Crystals that contain sulfur: band gaps

For 7 crystals that contain sulfur, the band gaps were calculated with PBEsol+D3(BJ) in GPAW and are given in the table. Prior to these calculations, the structures had been relaxed with LDA. Mean atomic masses are taken from the chemical formula and are not results of the calculations.

```
crystal             mean atomic mass (u)  band gap (eV)
GePbS3 (Cm)                        75.20            0.0
Cd6Hg2Te6SeS (R3m)                122.02            0.2
Cd3HgTe3S (R3m)                   119.08            0.3
Cd6TeSe2S3 (Cm)                    88.02            0.4
MgZn2S3 (Cm)                       41.87            2.4
MgZn2S3 (Imm2)                     41.87            2.5
MgZn2S3 (Cc)                       41.87            2.6
```

The largest band gap in the table is found for MgZn2S3 (Cc) (2.6 eV), the smallest for GePbS3 (0.0 eV). Where the band gap is larger, the mean atomic mass is usually lower. This does not hold for Cd3HgTe3S and GePbS3. The band gap of Cd3HgTe3S is larger, 0.3 eV against 0.0 eV, while its mean atomic mass is higher, 119.08 u against 75.20 u. Averaged over the 3 crystals that contain zinc, the band gap is 2.5 eV. Over the other crystals it is 0.2 eV. Some of these crystals are hypothetical, and calculations of this kind do not show whether all of them can be made.